The following table gives calculated values of mean nearest-neighbour distance, minimum direct gap and density for 10 crystals of three elements. All values were obtained with PBEsol in Quantum ESPRESSO 7.5.

```
crystal    structure  mean nearest-neighbour distance (Å)  minimum direct gap (eV)  density (g/cm³)
MgHfN2          R-3m                                2.215                      2.3             8.59
Bi4Te3Se3         C2                                2.858                      0.5             7.90
Ba2AuP       Heusler                                3.360                      0.7             7.14
MgCd5O6         P31m                                2.094                      0.2             6.17
Ga3Sb2P         Imm2                                2.453                      0.1             5.29
Zr3HfS8         C2/c                                2.507                      0.8             4.87
MgCdF4          Cmmm                                2.039                      4.3             4.48
ZrHfO4        Pmc2_1                                1.987                      4.4             4.44
AlB2N3        P6_3mc                                1.598                      4.9             3.39
Si2CN4          Aea2                                1.496                      4.3             2.20
```

A larger mean nearest-neighbour distance is, for the most part, accompanied by a higher density. Ba2AuP departs from this tendency. Its mean nearest-neighbour distance is larger than that of MgHfN2 (3.360 Å against 2.215 Å), yet its density is lower (7.14 g/cm³ against 8.59 g/cm³). The mean nearest-neighbour distance is largest for Ba2AuP, at 3.360 Å, and smallest for Si2CN4, at 1.496 Å.